**Maximum atomic spin moment, degree of spin polarisation near the Fermi level and formation energy of crystals of space group R3m**

Calculated values of maximum atomic spin moment, degree of spin polarisation near the Fermi level and formation energy for 11 crystals of space group R3m are collected in the table. The calculations used PBE in VASP. Only the formula is needed for the mean atomic mass, so this column is not a calculated result.

```json
[
  {"crystal": "ZnNiIN", "max. spin moment of an atom (μB)": 1.108, "degree of spin polarisation (%)": 40.0, "mean atomic mass (u)": 66.2, "formation energy (eV/atom)": 0.436},
  {"crystal": "CoNi3N", "max. spin moment of an atom (μB)": 0.413, "degree of spin polarisation (%)": 19.7, "mean atomic mass (u)": 49.8, "formation energy (eV/atom)": 0.237},
  {"crystal": "VCrCd2Pt2", "max. spin moment of an atom (μB)": 3.572, "degree of spin polarisation (%)": 50.3, "mean atomic mass (u)": 119.7, "formation energy (eV/atom)": 0.153},
  {"crystal": "Co2NiRu", "max. spin moment of an atom (μB)": 1.712, "degree of spin polarisation (%)": 35.1, "mean atomic mass (u)": 69.4, "formation energy (eV/atom)": 0.133},
  {"crystal": "CrCuAsI", "max. spin moment of an atom (μB)": 3.120, "degree of spin polarisation (%)": 99.8, "mean atomic mass (u)": 79.3, "formation energy (eV/atom)": 0.100},
  {"crystal": "Ni2Pd2Pt3", "max. spin moment of an atom (μB)": 0.862, "degree of spin polarisation (%)": 46.1, "mean atomic mass (u)": 130.8, "formation energy (eV/atom)": 0.015},
  {"crystal": "Fe2Co3Pt3", "max. spin moment of an atom (μB)": 2.836, "degree of spin polarisation (%)": 64.1, "mean atomic mass (u)": 109.2, "formation energy (eV/atom)": 0.011},
  {"crystal": "AgRuSO", "max. spin moment of an atom (μB)": 0.947, "degree of spin polarisation (%)": 73.4, "mean atomic mass (u)": 64.2, "formation energy (eV/atom)": -0.191},
  {"crystal": "Ti4CrFe2Ir", "max. spin moment of an atom (μB)": 0.366, "degree of spin polarisation (%)": 30.4, "mean atomic mass (u)": 68.4, "formation energy (eV/atom)": -0.476},
  {"crystal": "Mn2SbAsO6", "max. spin moment of an atom (μB)": 3.730, "degree of spin polarisation (%)": 100.0, "mean atomic mass (u)": 40.3, "formation energy (eV/atom)": -1.397},
  {"crystal": "GaInFeO4", "max. spin moment of an atom (μB)": 3.649, "degree of spin polarisation (%)": 93.2, "mean atomic mass (u)": 43.5, "formation energy (eV/atom)": -1.466}
]
```

- On the whole, the crystals with a higher degree of spin polarisation near the Fermi level are also those with a larger maximum atomic spin moment, with some exceptions.
- Compare Ni2Pd2Pt3 with Co2NiRu: Ni2Pd2Pt3 has the higher degree of spin polarisation near the Fermi level, 46.1 % against 35.1 %, and still its maximum atomic spin moment (0.862 μB) is smaller than that of Co2NiRu (1.712 μB).
- The 3 crystals that contain oxygen have a mean degree of spin polarisation near the Fermi level of 88.9 %, the others one of 48.2 %.